The density of states near the Fermi level, work function and mean nearest-neighbour distance of films with (11-20) faces

For 15 films with (11-20) faces, the density of states near the Fermi level, work function and mean nearest-neighbour distance were calculated with PBEsol using Quantum ESPRESSO, and the results are collected in the table below.

```
crystal,crystal structure,film,DOS within 0.2 eV of the Fermi level (states/eV per atom),work function (eV),mean nearest-neighbour distance (Å)
WN(11-20),wurtzite,7.2 Å,0.43,4.21,1.9807
NbVCO(11-20),R3m,7.6 Å,0.69,3.76,1.9964
ZrB2(11-20),P6/mmm,4.7 Å,0.37,4.05,1.9987
NbVC(11-20),P3m1,4.5 Å,0.89,3.58,2.0051
NbN(11-20),NiAs type,5.9 Å,0.70,3.93,2.0649
TaW2C3(11-20),P-6m2,5.9 Å,0.58,4.48,2.0814
V2AsC(11-20),P6_3/mmc,4.6 Å,0.93,4.35,2.0955
ZrTiC(11-20),R3m,8.0 Å,0.92,3.00,2.1020
ZrNbCN(11-20),R3m,6.4 Å,0.41,3.50,2.1052
TiNiSi4(11-20),R-3m,5.5 Å,0.59,4.69,2.3239
CoNi(11-20),WC type,6.1 Å,1.38,4.57,2.3695
Ni2Ge(11-20),P6_3/mmc,6.0 Å,0.71,4.90,2.3834
LaNi2Si(11-20),R-3m,4.0 Å,0.95,3.78,2.4064
TaP(11-20),WC type,9.9 Å,0.47,4.22,2.4796
SnPb(11-20),R-3m,10.2 Å,0.55,3.82,3.1989
```

Within this table, the mean nearest-neighbour distance and the density of states near the Fermi level show no clear relation to each other. The highest density of states near the Fermi level in the table belongs to CoNi(11-20), at 1.38 states/eV per atom, while the lowest is that of ZrB2(11-20), at 0.37 states/eV per atom. Separating the 4 crystals that contain nickel from the remainder gives mean values of the density of states near the Fermi level of 0.91 states/eV per atom and 0.63 states/eV per atom, respectively. CoNi(11-20) and Ni2Ge(11-20) have nearly the same mean nearest-neighbour distance (2.3695 Å and 2.3834 Å), yet their density of states near the Fermi level differs clearly (1.38 states/eV per atom against 0.71 states/eV per atom).